Density and mean nearest-neighbour distance of crystals of three elements: calculated values

I calculated the density and mean nearest-neighbour distance of 12 crystals of three elements with PBEsol, using VASP, and the values are collected below. The mean atomic mass is not a calculated result but follows from the formula.

\begin{tabular}{lrrrr}
\hline
crystal & structure & mean atomic mass (u) & density (g/cm³) & mean nearest-neighbour distance (Å) \\
\hline
Mg5Cd2Se7 & Immm & 64.22 & 5.1 & 2.74 \\
ZrHfNi6 & P-6m2 & 77.73 & 10.3 & 2.49 \\
Hg2TeS & Pmn2\_1 & 140.21 & 7.8 & 2.60 \\
TaV3B4 & Cm & 47.13 & 8.2 & 2.03 \\
CaHF & P-43m & 20.03 & 2.5 & 2.34 \\
Ge4SnTe5 & R3m & 104.72 & 6.4 & 2.88 \\
Al3PN2 & P3m1 & 23.32 & 2.9 & 1.99 \\
Lu2MgO4 & I4/mmm & 62.61 & 9.1 & 2.00 \\
Cd4CCl4 & I4/mmm & 67.05 & 5.9 & 2.56 \\
Au2PbP2 & Cmcm & 132.62 & 10.7 & 2.39 \\
ScIn2N3 & Cmc2\_1 & 52.77 & 5.8 & 2.11 \\
HgCdSe2 & Cm & 117.74 & 6.8 & 2.65 \\
\hline
\end{tabular}

- The mean nearest-neighbour distance ranges from 1.99 Å for Al3PN2 to 2.88 Å for Ge4SnTe5.
- In general, where the mean atomic mass is higher, the mean nearest-neighbour distance tends to be larger too.
- This does not hold for Au2PbP2 and Mg5Cd2Se7. With 132.62 u against 64.22 u, Au2PbP2 has the higher mean atomic mass, yet its mean nearest-neighbour distance is smaller: 2.39 Å against 2.74 Å.
- I find a further exception in Ge4SnTe5 and Hg2TeS. For Ge4SnTe5 I get a mean atomic mass of 104.72 u and a mean nearest-neighbour distance of 2.88 Å, whereas Hg2TeS, with the higher mean atomic mass of 140.21 u, has a mean nearest-neighbour distance of 2.60 Å, which is smaller.